**Computed density, density of states near the Fermi level, formation energy and lattice parameter a of crystals of space group R-3m that contain nitrogen**

The table lists density, density of states near the Fermi level, formation energy and lattice parameter a for 7 crystals of space group R-3m that contain nitrogen. I calculated every value with vdW-DF-cx, running SIESTA.

```json
[
  {"crystal": "Hf3RuN4", "density (g/cm³)": 13.023, "DOS within 0.2 eV of the Fermi level (states/eV per atom)": 0.231, "formation energy (eV/atom)": -1.605, "a (Å)": 3.248},
  {"crystal": "ZrTa2Nb2N5", "density (g/cm³)": 10.792, "DOS within 0.2 eV of the Fermi level (states/eV per atom)": 0.424, "formation energy (eV/atom)": -1.522, "a (Å)": 3.141},
  {"crystal": "Hf3NbN4", "density (g/cm³)": 12.508, "DOS within 0.2 eV of the Fermi level (states/eV per atom)": 0.335, "formation energy (eV/atom)": -1.969, "a (Å)": 3.183},
  {"crystal": "Hf3TaN4", "density (g/cm³)": 14.153, "DOS within 0.2 eV of the Fermi level (states/eV per atom)": 0.340, "formation energy (eV/atom)": -1.933, "a (Å)": 3.181},
  {"crystal": "Hf3TiN4", "density (g/cm³)": 11.977, "DOS within 0.2 eV of the Fermi level (states/eV per atom)": 0.311, "formation energy (eV/atom)": -2.143, "a (Å)": 3.158},
  {"crystal": "TiTa2Nb2N5", "density (g/cm³)": 10.584, "DOS within 0.2 eV of the Fermi level (states/eV per atom)": 0.456, "formation energy (eV/atom)": -1.522, "a (Å)": 3.087},
  {"crystal": "HfTa2Nb2N5", "density (g/cm³)": 12.197, "DOS within 0.2 eV of the Fermi level (states/eV per atom)": 0.414, "formation energy (eV/atom)": -1.502, "a (Å)": 3.134}
]
```

Broadly speaking, a crystal with a larger lattice parameter a has a lower density of states near the Fermi level, but the pattern is not strict. ZrTa2Nb2N5 and HfTa2Nb2N5 go the other way. The lattice parameter a is 3.141 Å for ZrTa2Nb2N5 and 3.134 Å for HfTa2Nb2N5, so larger for ZrTa2Nb2N5, but the density of states near the Fermi level of ZrTa2Nb2N5 is higher, 0.424 states/eV per atom against 0.414 states/eV per atom. The series TiTa2Nb2N5 3.087 Å, ZrTa2Nb2N5 3.141 Å, HfTa2Nb2N5 3.134 Å replaces one element by the next one down its group, and the lattice parameter a goes up at some steps and down at others.